Below are the calculated minimum direct gap and formation energy of 6 crystals that contain titanium. The calculations used MS2 as implemented in GPAW 26.7.0. The mean atomic mass in the table comes from the formula of each crystal rather than from the calculations.

```
crystal                    mean atomic mass (u)  minimum direct gap (eV)  formation energy (eV/atom)
TiGaAu (half-Heusler)                     104.9                    0.999                     −0.4521
TiMnIrGe (F-43m)                           91.9                    1.120                     −0.6509
TiSiO4 (Cmmm)                              23.3                    1.502                     −2.8141
TiRhAs (half-Heusler)                      75.2                    1.717                     −0.9034
PbTiO3 (cubic perovskite)                  60.6                    1.855                     −2.3345
TiO2 (P4_2/nmc)                            26.6                    2.909                     −3.0173
```

Among these crystals, TiGaAu has the highest formation energy, −0.4521 eV/atom, and TiO2 has the lowest, −3.0173 eV/atom. On the whole, formation energy and mean atomic mass rise together in this table: where the formation energy is higher, the mean atomic mass is mostly higher too.

A departure from this pattern is seen for TiSiO4 and TiO2. Their formation energies are −2.8141 eV/atom and −3.0173 eV/atom, so TiSiO4 has the higher formation energy, but the mean atomic masses are 23.3 u and 26.6 u, so the mean atomic mass of TiSiO4 is lower. The mean formation energy is −2.7220 eV/atom for the 3 crystals that contain oxygen and −0.6688 eV/atom for all other entries.